## Calculated minimum optical phonon frequency and density of crystals that contain tantalum

Below are the minimum optical phonon frequency and density of 9 crystals that contain tantalum. All values come from PBE calculations run in VASP 6.6.1.

| crystal | min. optical phonon at Γ (cm⁻¹) | density (g/cm³) |
|---|---|---|
| TaCo2Ag (P4/mmm) | 94.51 | 12.37 |
| TiTaCu2 (Heusler) | 124.39 | 9.94 |
| LuTaO4 (R-3m) | -66.55 | 10.31 |
| TaWMo2P4 (Pmm2) | 75.18 | 9.47 |
| Ba2TaAlO6 (Fm-3m) | 133.77 | 7.35 |
| Ta2S5 (Cmmm) | -136.33 | 5.01 |
| TaCo3 (Cu3Au type) | 164.95 | 12.38 |
| YTaO4 (I-4m2) | -56.76 | 6.16 |
| TaRu (P4/mmm) | 139.41 | 14.64 |

TaRu has the highest density, 14.64 g/cm³, while Ta2S5 has the lowest, 5.01 g/cm³. A higher minimum optical phonon frequency is, as a rule, accompanied by a higher density.

Compare Ba2TaAlO6 and LuTaO4: the minimum optical phonon frequency is 133.77 cm⁻¹ for Ba2TaAlO6 and -66.55 cm⁻¹ for LuTaO4, while the density is 7.35 g/cm³ and 10.31 g/cm³. So the crystal with the higher minimum optical phonon frequency here has the lower density. The mean density is 7.94 g/cm³ for the 3 crystals that contain oxygen and 10.63 g/cm³ for the others.

Where the table gives a negative frequency, the mode is imaginary, and the structure in this form is therefore not stable.